For 9 point defects in crystals that contain aluminium, the change in volume per atom and distance to the site's neighbours were calculated with r2SCAN, using VASP, and are listed in the table.

```
crystal   crystal structure                      defect  change in volume (%)  mean distance to neighbours (Å)
Al5W3                  Pmmm                      20% Cd                   5.4                           2.8905
Al2GaAs3               P3m1  Hg-doped, cell of 24 atoms                   1.6                           2.6085
AlGa4As5                R3m  Hg-doped, cell of 30 atoms                   1.3                           2.5893
Al2InN3                P3m1  Ga-doped, cell of 36 atoms                   0.5                           1.9953
Al6CuPt2              P-3m1                    16.7% Ge                   0.2                           2.7888
Sc4AlN5                Immm                       20% O                  -0.4                           2.2631
Al3BAs4                 R3m  Zn-doped, cell of 32 atoms                  -0.4                           2.4109
Al2Cu             CdI2 type  Co-doped, cell of 27 atoms                  -1.2                           2.6530
LiAl                  Fd-3m                    6.25% Zn                  -1.2                           2.6613
```

Across these entries, the change in volume per atom and the distance to the site's neighbours vary without an evident pattern between them.